# Table of density of states near the Fermi level and Fermi velocity for crystals that contain vanadium

For 6 crystals that contain vanadium, the table gives the density of states near the Fermi level and Fermi velocity as calculated with WC in Elk 10.4.9. Before these calculations, the structures were relaxed with r2SCAN.

```
crystal  structure  DOS within 0.2 eV of the Fermi level (states/eV per atom)  mean Fermi velocity (×10⁵ m/s)
VRe      CsCl type                                                        0.5                           5.108
TiVSi2        Pmm2                                                        0.6                           4.451
VMo      CsCl type                                                        0.7                           6.608
VCr      CsCl type                                                        0.9                           4.674
V3Ga          Cmmm                                                        1.0                           3.025
VRu      CsCl type                                                        1.7                           2.996
```

A higher density of states near the Fermi level is, for the most part, accompanied by a lower Fermi velocity. VMo and VRe go against this tendency: VMo has the higher density of states near the Fermi level of the two (0.7 states/eV per atom against 0.5 states/eV per atom), yet its Fermi velocity, 6.608 ×10⁵ m/s, is higher than that of VRe, 5.108 ×10⁵ m/s. No crystal here exceeds VMo in Fermi velocity, and none falls below VRu.